Substitution energy, change in volume per atom and distance to the site's neighbours of niobium-doped crystals

This table covers 10 niobium-doped crystals. For each, the substitution energy, change in volume per atom and distance to the site's neighbours were computed with PBEsol. VASP 6.6.1 was used.

| crystal | crystal structure | defect | substitution energy (eV) | change in volume (%) | mean distance to neighbours (Å) |
|---|---|---|---|---|---|
| Sn4Se3S5 | R3m | Nb-doped, cell of 24 atoms | -0.717 | -0.9 | 2.54 |
| TaCuS3 | Pnma | Nb-doped, cell of 40 atoms | 0.074 | -0.1 | 2.55 |
| Ti3TaSi4 | Pmmm | Nb-doped, cell of 32 atoms | -0.247 | -0.1 | 2.76 |
| TaMoN2 | P-6m2 | Nb-doped, cell of 36 atoms | -0.145 | 0.0 | 2.21 |
| W | bcc | Nb-doped, cell of 32 atoms | -0.337 | 0.3 | 2.75 |
| GeSn3O8 | Cmmm | Nb-doped, cell of 24 atoms | -2.485 | 0.6 | 2.02 |
| TiTaC2 | P4/mmm | Nb-doped, cell of 32 atoms | 0.716 | 0.6 | 2.22 |
| VCoSi | I-4m2 | Nb-doped, −1% biaxial strain in the (001) plane, cell of 24 atoms | 0.036 | 1.0 | 2.37 |
| MoO3 | ReO3 type | Nb-doped, cell of 32 atoms | -0.991 | 1.2 | 1.95 |
| WMoO6 | P4cc | Nb-doped, cell of 32 atoms | 0.075 | 4.6 | 1.93 |

On the whole, the change in volume per atom is smaller in crystals whose distance to the site's neighbours is larger. The trend is not without exceptions. Against this tendency, the change in volume per atom of Nb-doped W (0.3 %) is larger than that of Nb-doped Sn4Se3S5 (-0.9 %), although Nb-doped W has a larger distance to the site's neighbours (2.75 Å against 2.54 Å). The same kind of deviation is also seen when Nb-doped VCoSi is compared with Nb-doped TaMoN2. A larger distance to the site's neighbours is computed for Nb-doped VCoSi (2.37 Å against 2.21 Å). Even so, a larger change in volume per atom is computed for Nb-doped VCoSi (1.0 %) than for Nb-doped TaMoN2 (0.0 %). Nb-doped MoO3 and Nb-doped WMoO6 have nearly the same distance to the site's neighbours: 1.95 Å and 1.93 Å. Their change in volume per atom differs clearly, 1.2 % against 4.6 %. Of all entries, the change in volume per atom of Nb-doped WMoO6 is largest (4.6 %). That of Nb-doped Sn4Se3S5 is smallest (-0.9 %).

Only neutral defects are treated here. Their energies assume that atoms are exchanged with the pure elements.